Below are the density and mean nearest-neighbour distance of 9 crystals of space group I-43d. All values were calculated with SevenNet-l3i5 in SevenNet 0.13.0.

```json
[
  {"crystal": "Si3N4", "density (g/cm³)": 3.413, "mean nearest-neighbour distance (Å)": 1.7557},
  {"crystal": "Sn3N4", "density (g/cm³)": 6.233, "mean nearest-neighbour distance (Å)": 2.0723},
  {"crystal": "Sn", "density (g/cm³)": 6.974, "mean nearest-neighbour distance (Å)": 3.2617},
  {"crystal": "In", "density (g/cm³)": 6.957, "mean nearest-neighbour distance (Å)": 3.2283},
  {"crystal": "Zr3As4", "density (g/cm³)": 6.987, "mean nearest-neighbour distance (Å)": 2.8266},
  {"crystal": "Ge3N4", "density (g/cm³)": 5.604, "mean nearest-neighbour distance (Å)": 1.8640},
  {"crystal": "Al", "density (g/cm³)": 2.522, "mean nearest-neighbour distance (Å)": 2.7940},
  {"crystal": "Ge3P4", "density (g/cm³)": 4.107, "mean nearest-neighbour distance (Å)": 2.3694},
  {"crystal": "Zn", "density (g/cm³)": 6.763, "mean nearest-neighbour distance (Å)": 2.7012}
]
```

Among these crystals, the mean nearest-neighbour distance is largest for Sn (3.2617 Å) and smallest for Si3N4 (1.7557 Å). The density and the mean nearest-neighbour distance tend to rise together: a higher density usually goes with a larger mean nearest-neighbour distance. Compared with Al, Sn3N4 has a higher density (6.233 g/cm³ against 2.522 g/cm³) but a smaller mean nearest-neighbour distance (2.0723 Å against 2.7940 Å), which runs against the trend.